The following table holds electron affinity, minimum direct gap and ionisation energy of 16 films that contain gallium, as computed with LDA in CP2K. Before these calculations, another method, PBEsol, relaxes the crystal structures.

\begin{tabular}{lrrrrr}
\hline
crystal & crystal structure & film & electron affinity (eV) & minimum direct gap (eV) & ionisation energy (eV) \\
\hline
ScGaN2(11-20) & R-3m & 4.7 Å & 4.0 & 0.2 & 4.174 \\
Ga5InAs6(010) & Cm & 6.1 Å & 4.9 & 0.6 & 5.089 \\
GaInTeS(100) & Pmn2\_1 & 8.2 Å & 5.1 & 0.7 & 5.532 \\
GaIn2As2P(11-20) & P3m1 & 6.2 Å & 4.8 & 0.7 & 5.152 \\
GaIn2As3(11-20) & P3m1 & 6.3 Å & 4.7 & 0.7 & 5.045 \\
Al2Ga3Sb3As2(010) & Cm & 8.4 Å & 4.2 & 0.8 & 4.957 \\
AlGaInSb2P(110) & C222\_1 & 5.7 Å & 3.9 & 0.9 & 4.575 \\
AlGa2InSb4(11-20) & P3m1 & 11.0 Å & 4.1 & 1.0 & 4.904 \\
Ga4InAs5(11-20) & R3m & 8.1 Å & 4.0 & 1.1 & 5.013 \\
Zn2GaPN4(100) & I-4 & 4.5 Å & 5.1 & 1.1 & 5.802 \\
GaInSbP(11-20) & P3m1 & 8.4 Å & 4.0 & 1.2 & 5.128 \\
GaInSb2(11-20) & R3m & 4.5 Å & 4.0 & 1.3 & 4.982 \\
AlGa2SbAs2(11-20) & P3m1 & 4.1 Å & 3.8 & 1.7 & 5.315 \\
Al2Ga2InP5(100) & I-4m2 & 3.9 Å & 4.0 & 1.7 & 5.650 \\
Ga4InAs2P3(010) & Cm & 4.0 Å & 3.9 & 1.8 & 5.490 \\
ScGaO3(100) & C2/m & 6.3 Å & 3.5 & 3.6 & 7.020 \\
\hline
\end{tabular}

The table shows the minimum direct gap mostly running against the electron affinity: larger electron affinity, smaller minimum direct gap. Zn2GaPN4(100) and ScGaN2(11-20) do not fit the tendency. With the larger electron affinity (5.1 eV against 4.0 eV), Zn2GaPN4(100) still has the larger minimum direct gap (1.1 eV against 0.2 eV).